Mean nearest-neighbour distance, formation energy, maximum zone-centre phonon frequency without LO shift and lattice parameter c across a set of crystals of space group Cmmm that contain nitrogen

This table covers 12 crystals of space group Cmmm that contain nitrogen. For each crystal it gives mean nearest-neighbour distance, formation energy, maximum zone-centre phonon frequency without LO shift and lattice parameter c. The values come from PBEsol calculations run in VASP 6.6.1.

\begin{tabular}{lrrrr}
\hline
crystal & mean nearest-neighbour distance (Å) & formation energy (eV/atom) & max. phonon at Γ, no LO shift (cm⁻¹) & c (Å) \\
\hline
ScAlGa2N4 & 2.08 & -0.925 & 681.26 & 3.017 \\
Sc3AlN4 & 2.17 & -1.833 & 692.90 & 3.099 \\
YSc2AlN4 & 2.20 & -1.735 & 635.64 & 3.166 \\
Zr3NbN4 & 2.25 & -1.782 & 541.58 & 3.185 \\
YSc2GaN4 & 2.22 & -1.477 & 611.25 & 3.186 \\
Zr3HfN4 & 2.25 & -1.977 & 520.66 & 3.208 \\
YAlIn2N4 & 2.20 & -0.644 & 597.20 & 3.262 \\
Y3TiN4 & 2.28 & -1.800 & 626.71 & 3.311 \\
Zr4CN & 2.27 & -1.029 & 595.28 & 3.323 \\
Ti3CN2 & 2.11 & -1.638 & 649.52 & 4.236 \\
InAlN2 & 2.11 & -0.457 & 701.03 & 4.423 \\
ScInN2 & 2.25 & -0.930 & 570.50 & 4.569 \\
\hline
\end{tabular}

Sorting by maximum zone-centre phonon frequency without LO shift gives a rough picture of the mean nearest-neighbour distance. Crystals with a higher maximum zone-centre phonon frequency without LO shift mostly have a smaller mean nearest-neighbour distance. Compare Y3TiN4 with Zr3NbN4. The maximum zone-centre phonon frequency without LO shift is 626.71 cm⁻¹ for Y3TiN4 and 541.58 cm⁻¹ for Zr3NbN4, so it is higher for Y3TiN4. The mean nearest-neighbour distance is 2.28 Å for Y3TiN4 and 2.25 Å for Zr3NbN4, which is larger for Y3TiN4. Averaged over the 3 crystals that contain zirconium, the maximum zone-centre phonon frequency without LO shift is 552.51 cm⁻¹. Averaged over the others, it is 640.67 cm⁻¹. The maximum zone-centre phonon frequency without LO shift is highest for InAlN2 (701.03 cm⁻¹) and lowest for Zr3HfN4 (520.66 cm⁻¹).